### Calculated elastic constant C33, longitudinal speed of sound and elastic constant C44 of crystals that contain molybdenum

Ran 10 crystals that contain molybdenum in Quantum ESPRESSO 7.5 with PBE. The table lists the resulting elastic constant C33, longitudinal speed of sound and elastic constant C44. Mean atomic mass here is a formula value, not an output of the runs.

| crystal | structure | C33 (GPa) | longitudinal speed of sound (km/s) | mean atomic mass (u) | C44 (GPa) |
|---|---|---|---|---|---|
| Al2MoO6 | P4_2/mnm | 470 | 9.02 | 27.32 | 130 |
| MoSi3C4 | P3m1 | 493 | 9.71 | 28.53 | 108 |
| Ga2MoO6 | P4_2/mnm | 398 | 7.33 | 36.82 | 83 |
| SrMoGeO6 | P312 | 107 | 5.56 | 39.13 | 34 |
| In2MoO6 | P4_2/mnm | 333 | 6.41 | 46.84 | 60 |
| Nb2MoCN2 | P-6m2 | 711 | 8.30 | 53.63 | 185 |
| ZrMoN2 | P-6m2 | 401 | 7.47 | 53.80 | 131 |
| MoSiGe | I4mm | 386 | 7.11 | 65.55 | 163 |
| TiMo2 | I4/mmm | 317 | 6.08 | 79.92 | 67 |
| AgMo3 | P4/mmm | 209 | 5.07 | 98.93 | 93 |

Sorting by longitudinal speed of sound roughly sorts by elastic constant C33 too. A higher longitudinal speed of sound mostly goes with a higher elastic constant C33. One case that does not fit: Al2MoO6 against Nb2MoCN2. The longitudinal speed of sound of Al2MoO6 is higher (9.02 km/s against 8.30 km/s). Its elastic constant C33 is lower (470 GPa against 711 GPa).